### Calculated minimum direct gaps of crystals of space group Imma

The minimum direct gaps of 7 crystals of space group Imma were computed with LAK in VASP 6.6.1. The table collects the results. The crystal structures had been relaxed beforehand with r2SCAN. The mean atomic mass is not a calculated result. It follows from the formula.

| crystal | minimum direct gap (eV) | mean atomic mass (u) |
|---|---|---|
| ZnAlInO4 | 3.05 | 39 |
| HfSnS4 | 1.09 | 71 |
| ScZnAlO4 | 4.25 | 29 |
| SnSeS | 0.98 | 77 |
| BaTi2SnO7 | 1.88 | 42 |
| ZnAlGaO4 | 4.27 | 32 |
| ScAlO3 | 4.13 | 24 |

The mean atomic mass tends to fall as the minimum direct gap rises. Compare ZnAlGaO4 and ScAlO3. The minimum direct gap is 4.27 eV for ZnAlGaO4 and 4.13 eV for ScAlO3. The mean atomic mass of ZnAlGaO4, 32 u, is nevertheless higher than that of ScAlO3, 24 u. At 4.27 eV, the minimum direct gap of ZnAlGaO4 is the largest in the set. The minimum direct gap of SnSeS is the smallest, at 0.98 eV.